**Densities of states near the Fermi level of crystals of three elements**

For 14 crystals of three elements, the densities of states near the Fermi level were calculated with rVV10 in Quantum ESPRESSO and are given in the table. No calculation lies behind the mean atomic mass. The formula fixes it.

```
crystal    structure  mean atomic mass (u)  DOS within 0.2 eV of the Fermi level (states/eV per atom)
Sc2GeSe4         R3m                    68                                                       0.14
LiAg2Sn      Heusler                    85                                                       0.24
SiGe3C2         P3m1                    45                                                       0.30
WSnSe4          P3m1                   103                                                       0.33
Pt3Te2Se4       P3m1                   128                                                       0.34
TiSnSe4         P2/m                    80                                                       0.34
Ag2PdSn      Heusler                   110                                                       0.36
Ta2MoN3          P-6                    83                                                       0.45
NbMoS4         P-6m2                    53                                                       0.46
BSbN2           Pmma                    40                                                       0.47
NbMoSe4        P-6m2                    84                                                       0.49
V2AlC       P6_3/mmc                    35                                                       0.58
GaMo2C      P6_3/mmc                    68                                                       0.61
CdGeSe3          R3m                    84                                                       0.65
```

Here density of states near the Fermi level and mean atomic mass vary without a clear connection. The mean density of states near the Fermi level is 0.32 states/eV per atom among the 4 crystals that contain tin and 0.45 states/eV per atom among the rest. Of all entries, CdGeSe3 has the highest density of states near the Fermi level, at 0.65 states/eV per atom, and Sc2GeSe4 the lowest, at 0.14 states/eV per atom.